Here we have 13 sulfur-doped crystals that contain bismuth, and for each one the gap between filled and empty levels and distance to the site's neighbours were calculated with PBEsol, using the unnamed code.

| crystal | crystal structure | defect | gap between filled and empty levels (eV) | mean distance to neighbours (Å) |
|---|---|---|---|---|
| Li3Bi | Fm-3m | S-doped, cell of 32 atoms | 0.0 | 2.6967 |
| GaIn3BiAs3 | Amm2 | S-doped, cell of 32 atoms | 0.0 | 2.6686 |
| Y3BiO3 | C2/m | S-doped, cell of 28 atoms | 0.2 | 2.6628 |
| BiSeO | I4/mmm | S-doped, cell of 30 atoms | 0.3 | 2.2298 |
| Bi2SeO2 | I4/mmm | S-doped, cell of 25 atoms | 0.5 | 3.5034 |
| SrBi2O6 | P-31m | S-doped, cell of 27 atoms | 0.7 | 2.5275 |
| MoBi6O12 | R-3 | S-doped, cell of 38 atoms | 1.6 | 2.5787 |
| BiVO4 | I4_1/amd | S-doped, cell of 36 atoms | 2.3 | 2.0991 |
| TaBiO4 | P-1 | S-doped, cell of 24 atoms | 2.3 | 2.4342 |
| Al4Bi2O9 | Pbam | S-doped, cell of 30 atoms | 2.4 | 2.3229 |
| Bi2SiO5 | Cmc2_1 | S-doped, cell of 32 atoms | 2.4 | 2.0657 |
| TiBi2O5 | Cmc2_1 | S-doped, cell of 32 atoms | 2.5 | 2.2260 |
| Mg2BiAsO6 | Cmcm | S-doped, cell of 40 atoms | 2.6 | 2.4896 |

The distance to the site's neighbours of S-doped SrBi2O6 is 2.5275 Å and that of S-doped Mg2BiAsO6 is 2.4896 Å, about the same. Their gaps between filled and empty levels, though, come out quite different: 0.7 eV and 2.6 eV. On the whole, the larger the distance to the site's neighbours, the smaller the gap between filled and empty levels, as a rule rather than without fail. Compare S-doped Mg2BiAsO6 with S-doped BiVO4. The distance to the site's neighbours is larger for S-doped Mg2BiAsO6 (2.4896 Å against 2.0991 Å), but the gap between filled and empty levels of S-doped Mg2BiAsO6 is larger (2.6 eV against 2.3 eV).